## Lattice parameter a and band gap of crystals of space group P4/mbm

Computed with LDA (SIESTA): lattice parameter a and band gap for 11 crystals of space group P4/mbm. The mean atomic mass needs no calculation, just the formula.

```
crystal    a (Å)  band gap (eV)  mean atomic mass (u)
Ca2Au2Pb   7.862          0.000                136.26
AgSbO3     5.482          0.000                 55.53
NaNbO3     5.417          1.565                 32.78
Sr2ZrRuO6  5.524          0.000                 46.35
LiNbO3     5.315          1.629                 29.57
SrTiO3     5.463          1.807                 36.70
SrZrO3     5.695          3.170                 45.37
Sr2HfRuO6  5.509          0.000                 55.08
NaTaO3     5.414          2.188                 50.39
Sr2ZrHfO6  5.664          3.847                 54.09
Sc2Ni2Sn   6.975          0.000                 65.20
```

Ca2Au2Pb has the largest lattice parameter a (7.862 Å), LiNbO3 the smallest (5.315 Å). The mean atomic mass and the lattice parameter a tend to move together: higher mean atomic mass, larger lattice parameter a. AgSbO3 and SrZrO3 go against this: AgSbO3 has the higher mean atomic mass (55.53 u vs 45.37 u), yet its lattice parameter a is smaller (5.482 Å vs 5.695 Å).

Measured band gaps are usually larger than those calculated with LDA.